For 20 cadmium vacancies, the defect formation energy, maximum shift of a host atom and outward shift of the neighbours were calculated with PET-OMAD-S using UPET 0.3.1, and the results are collected below.

| crystal | crystal structure | defect | defect formation energy (eV) | max. shift of a host atom (Å) | mean outward shift of neighbours (Å) |
|---|---|---|---|---|---|
| Ti4AlCdC2 | P-6m2 | Cd vacancy, cell of 31 atoms | 1.649 | 0.03 | -0.01 |
| Mg3Cd | P6_3/mmc | Cd vacancy, cell of 23 atoms | 1.126 | 0.04 | -0.01 |
| CdAg3 | P6_3/mmc | Cd vacancy, cell of 23 atoms | 1.115 | 0.05 | -0.04 |
| CdRh2Sn | Heusler | Cd vacancy, cell of 31 atoms | 0.890 | 0.07 | -0.01 |
| Ti2Cd | I4/mmm | Cd vacancy, cell of 26 atoms | 1.277 | 0.11 | -0.03 |
| Zn5Cd | P-6m2 | Cd vacancy, cell of 23 atoms | -0.001 | 0.13 | -0.07 |
| Cd2SeS | P3m1 | Cd vacancy (next to 3 S and 1 Se), cell of 35 atoms | 3.525 | 0.23 | -0.14 |
| CdZnS2 | R3m | Cd vacancy (site 2 of 2), cell of 31 atoms | 3.570 | 0.26 | -0.20 |
| Cd3HgSe4 | P-43m | Cd vacancy, cell of 31 atoms | 3.019 | 0.26 | -0.26 |
| ZnCd4Te5 | R3m | Cd vacancy (site 4 of 4), cell of 29 atoms | 2.305 | 0.27 | -0.26 |
| Cd3Te2Se | Pm | Cd vacancy (site 6 of 6), cell of 23 atoms | 2.613 | 0.27 | -0.19 |
| CdCu2SiSe4 | I-4 | Cd vacancy, cell of 31 atoms | 1.364 | 0.27 | -0.27 |
| Cd8Te3Se5 | Cm | Cd vacancy (site 7 of 8), cell of 31 atoms | 2.574 | 0.31 | -0.21 |
| RbCd4As3 | R-3m | Cd vacancy (3-fold site), cell of 31 atoms | 1.873 | 0.31 | -0.10 |
| Zn2Cd2SeS3 | P3m1 | Cd vacancy (next to 1 S and 3 Se), cell of 31 atoms | 2.629 | 0.34 | -0.28 |
| KCdCl3 | cubic perovskite | Cd vacancy, cell of 39 atoms | 3.675 | 0.37 | 0.09 |
| Zn3BeCd4Te8 | Pm | Cd vacancy (site 4 of 4), cell of 31 atoms | 1.927 | 0.37 | -0.29 |
| ZnCdHgTe3 | Imm2 | Cd vacancy, cell of 29 atoms | 2.006 | 0.38 | -0.33 |
| MgCd4Te4Se | Cm | Cd vacancy (site 2 of 4), cell of 29 atoms | 2.500 | 0.38 | -0.24 |
| CdHg2Te3 | P3m1 | Cd vacancy, cell of 23 atoms | 2.151 | 0.38 | -0.28 |

In general, where the maximum shift of a host atom is larger, the outward shift of the neighbours is smaller, with some exceptions. The Cd vacancy in KCdCl3 does not fit this tendency. Its maximum shift of a host atom is larger than that of the Cd vacancy in Cd2SeS (0.37 Å against 0.23 Å), yet its outward shift of the neighbours is larger (0.09 Å against -0.14 Å). The Cd vacancy in RbCd4As3 and the Cd vacancy in Cd3HgSe4 are a further exception. The Cd vacancy in RbCd4As3 has the larger maximum shift of a host atom (0.31 Å against 0.26 Å), yet its outward shift of the neighbours is larger (-0.10 Å against -0.26 Å). Splitting the table helps here: 7 crystals contain tellurium, with a mean maximum shift of a host atom of 0.34 Å, against 0.19 Å for the others.

The defect energies are for neutral defects and for atoms exchanged with the pure elements.